# Volume per atom and net spin moment per atom of crystals of four elements

We look at the volume per atom and net spin moment per atom of 13 crystals of four elements. The numbers are calculated, not measured. The method is PBEsol, and the program is the unnamed code.

| crystal | volume per atom (Å³) | net moment per atom (μB) |
|---|---|---|
| InFe3CoIr3 (Pmmm) | 13.519 | 1.6 |
| TiMnCo4Pb2 (P4/nmm) | 13.900 | 0.9 |
| Ba2MnFeO6 (P4/mmm) | 11.742 | 0.7 |
| HfCrCN (P4/mmm) | 10.380 | 0.5 |
| CoPtIrRu (P4mm) | 13.260 | 0.4 |
| SrMnSeO6 (P312) | 12.437 | 0.3 |
| Ba2InOsO6 (Fm-3m) | 13.763 | 0.3 |
| Ta2NbVO8 (Imm2) | 11.302 | 0.2 |
| CoHgPb2O4 (P4/mmm) | 16.181 | 0.2 |
| Al3CoAgPt (P4mm) | 13.846 | 0.1 |
| ScTiAl2O6 (R3) | 9.625 | 0.1 |
| Al6CoNiRu4 (Cmmm) | 12.683 | 0.0 |
| VNiI2F (P2/m) | 21.114 | 0.0 |

VNiI2F has the largest volume per atom here, 21.114 Å³. ScTiAl2O6 has the smallest, 9.625 Å³. The net spin moment per atom and the volume per atom show no clear relation in this table.